# Computed ionisation energy, electron affinity and minimum direct gap of selected single layers

This entry collects calculated values of the ionisation energy, electron affinity and minimum direct gap for 10 single layers. All calculations were carried out in the unnamed plane-wave code at the PBE level.

| crystal | ionisation energy (eV) | electron affinity (eV) | minimum direct gap (eV) |
|---|---|---|---|
| MgSn2O3 | 4.8 | 2.6 | 2.254 |
| BiAsTe2Se | 5.0 | 4.5 | 0.896 |
| SnBi2Te4 | 5.1 | 4.4 | 1.043 |
| GaTe | 5.3 | 3.9 | 1.669 |
| Ti2PtSe3S3 | 5.4 | 5.2 | 0.209 |
| Bi4Te3S3 | 5.8 | 4.9 | 1.234 |
| ZrSeS | 5.9 | 5.3 | 0.668 |
| HfS2 | 6.4 | 5.1 | 2.072 |
| GaCl3 | 8.0 | 4.1 | 3.888 |
| SiF4 | 10.7 | 3.9 | 7.116 |

The electron affinity and the minimum direct gap tend to move in opposite directions: where the electron affinity is larger, the minimum direct gap is mostly smaller. An exception is HfS2 compared with SnBi2Te4: its electron affinity is larger, 5.1 eV against 4.4 eV, yet its minimum direct gap, 2.072 eV, is larger than the 1.043 eV of SnBi2Te4.